**Computed maximum gap near the Fermi level and maximum atomic spin moment of selected point defects in crystals that contain lithium**

Calculations were carried out with Quantum ESPRESSO at the PBEsol level for 11 point defects in crystals that contain lithium. The maximum gap near the Fermi level and maximum atomic spin moment obtained are listed below.

```
crystal    crystal structure                                     defect  max. gap near the Fermi level (eV)  max. spin moment of an atom (μB)
LiCoPO4                  I-4           H interstitial, cell of 36 atoms                                 0.5                             2.321
Li2AlFeO4             Pmn2_1  O vacancy (site 1 of 3), cell of 31 atoms                                 0.6                             3.450
LiO                 P6_3/mmc          Li interstitial, cell of 33 atoms                                 1.0                             0.334
NaLiNb2O6                 R3                                    16.7% N                                 1.2                             0.563
LiTaO3                   R3c                                    4.17% N                                 2.2                             0.561
Li2ZrWO6                  R3         Li-on-W antisite, cell of 40 atoms                                 2.5                             0.645
Li3NbO4                I-43m                  N-doped, cell of 32 atoms                                 2.8                             0.530
Li8ZrO6                  R-3                                    16.7% N                                 3.4                             0.569
LiCSN                 P6_3mc                                    12.5% O                                 3.5                             0.161
LiF                rock salt                F vacancy, cell of 31 atoms                                 5.9                             0.018
LiBO2                  I-42d                                   12.5% Zn                                 6.1                             0.117
```

The largest maximum atomic spin moment in the table is found for the O vacancy in Li2AlFeO4 (3.450 μB), and the smallest for the F vacancy in LiF (0.018 μB). A larger maximum gap near the Fermi level is, in most cases, accompanied by a smaller maximum atomic spin moment. Not every pair fits. For Li8ZrO6 with 16.7% N the maximum gap near the Fermi level is 3.4 eV and the maximum atomic spin moment is 0.569 μB. For the Li interstitial in LiO they are 1.0 eV and 0.334 μB. The maximum atomic spin moment of Li8ZrO6 with 16.7% N is larger, although its maximum gap near the Fermi level is larger.